### Calculated ionisation energy, electron affinity and mean nearest-neighbour distance for single layers

All values in the table come from HSE06 calculations in VASP 6.6.1, and they cover the ionisation energy, electron affinity and mean nearest-neighbour distance of 9 single layers.

```
crystal    ionisation energy (eV)  electron affinity (eV)  mean nearest-neighbour distance (Å)
InSiS3                       6.93                   4.020                                 2.24
CrCl3                        8.53                   4.422                                 2.35
GaInCl6                      9.02                   3.568                                 2.40
PbClF                        8.05                   3.475                                 2.70
Ge2Bi2S5                     6.19                   5.017                                 2.71
PbBrF                        7.87                   3.807                                 2.76
Ge2Bi2Se5                    5.87                   4.797                                 2.83
PbIF                         7.21                   3.981                                 2.83
InI3                         7.07                   4.204                                 2.93
```

There is a tendency for a larger electron affinity to come with a lower ionisation energy. CrCl3 doesn't follow this. Its electron affinity is larger than that of PbIF (4.422 eV against 3.981 eV), yet its ionisation energy, 8.53 eV, is higher than the 7.21 eV of PbIF. The largest electron affinity belongs to Ge2Bi2S5 (5.017 eV), while PbClF has the smallest (3.475 eV).